**Calculated values: refractive index, volume per atom and maximum zone-centre phonon frequency without LO shift of crystals that contain cadmium**

In the following table, 9 crystals that contain cadmium are compared by their refractive index, volume per atom and maximum zone-centre phonon frequency without LO shift, as calculated with r2SCAN+D4 in the unnamed plane-wave code.

```json
[
  {"crystal": "Cd4SeS3", "structure": "P-43m", "long-wavelength refractive index": 2.4, "volume per atom (Å³)": 25.915, "max. phonon at Γ, no LO shift (cm⁻¹)": 281},
  {"crystal": "ZnCd2S3", "structure": "Imm2", "long-wavelength refractive index": 2.3, "volume per atom (Å³)": 23.012, "max. phonon at Γ, no LO shift (cm⁻¹)": 319},
  {"crystal": "CdS", "structure": "zinc blende", "long-wavelength refractive index": 2.3, "volume per atom (Å³)": 25.098, "max. phonon at Γ, no LO shift (cm⁻¹)": 233},
  {"crystal": "CdS", "structure": "wurtzite", "long-wavelength refractive index": 2.3, "volume per atom (Å³)": 25.110, "max. phonon at Γ, no LO shift (cm⁻¹)": 300},
  {"crystal": "MgZnCd2S4", "structure": "Pm", "long-wavelength refractive index": 2.2, "volume per atom (Å³)": 22.949, "max. phonon at Γ, no LO shift (cm⁻¹)": 344},
  {"crystal": "Mg3Zn2CdSe3S3", "structure": "P31m", "long-wavelength refractive index": 2.2, "volume per atom (Å³)": 23.439, "max. phonon at Γ, no LO shift (cm⁻¹)": 347},
  {"crystal": "Ca2CdO3", "structure": "P-3m1", "long-wavelength refractive index": 2.0, "volume per atom (Å³)": 13.372, "max. phonon at Γ, no LO shift (cm⁻¹)": 510},
  {"crystal": "CdF2", "structure": "fluorite", "long-wavelength refractive index": 1.6, "volume per atom (Å³)": 12.947, "max. phonon at Γ, no LO shift (cm⁻¹)": 316},
  {"crystal": "RbCdF3", "structure": "cubic perovskite", "long-wavelength refractive index": 1.5, "volume per atom (Å³)": 17.107, "max. phonon at Γ, no LO shift (cm⁻¹)": 429}
]
```

Among these crystals, Cd4SeS3 shows the highest refractive index (2.4), while RbCdF3 shows the lowest (1.5). There is a general tendency for the refractive index to be higher when the volume per atom is larger. Against this tendency, the refractive index of Mg3Zn2CdSe3S3 is lower than that of ZnCd2S3, 2.2 as opposed to 2.3, even though Mg3Zn2CdSe3S3 has the larger volume per atom of the two (23.439 Å³ as opposed to 23.012 Å³).